Runs in SIESTA 5.4.2 with AM05 gave the maximum gap near the Fermi level, substitution energy and change in volume per atom of the 6 point defects in crystals that contain zinc listed in the table.

```
crystal    crystal structure                                                             defect  max. gap near the Fermi level (eV)  substitution energy (eV)  change in volume (%)
ZnBeO2                 I-42d                                         Bi-doped, cell of 32 atoms                               1.742                     4.835                  5.42
ZnO              zinc blende                                         Pd-doped, cell of 32 atoms                               0.397                     4.353                  1.43
ZnCd5Se6                  R3                                         In-doped, cell of 24 atoms                               0.507                     0.810                  1.55
SrZn2P2                P-3m1                                         Cu-doped, cell of 30 atoms                               0.760                     0.724                 −0.90
ZnCd2Te3                P3m1                                         Li-doped, cell of 24 atoms                               1.026                    −0.420                 −0.07
MgZn2CdO4               Pmm2  Ga-doped, −3% biaxial strain in the (100) plane, cell of 32 atoms                               0.929                    −1.706                 −0.63
```

Bi-doped ZnBeO2 came out with the largest change in volume per atom (5.42 %), while Cu-doped SrZn2P2 had the smallest change in volume per atom (−0.90 %). In most cases, a crystal with a higher substitution energy also showed a larger change in volume per atom. Pd-doped ZnO and In-doped ZnCd5Se6 were one exception. Although Pd-doped ZnO had the higher substitution energy (4.353 eV, against 0.810 eV for In-doped ZnCd5Se6), its change in volume per atom of 1.43 % was smaller than the 1.55 % of In-doped ZnCd5Se6.

The defect energies were calculated for neutral defects, with atoms exchanged with the pure elements.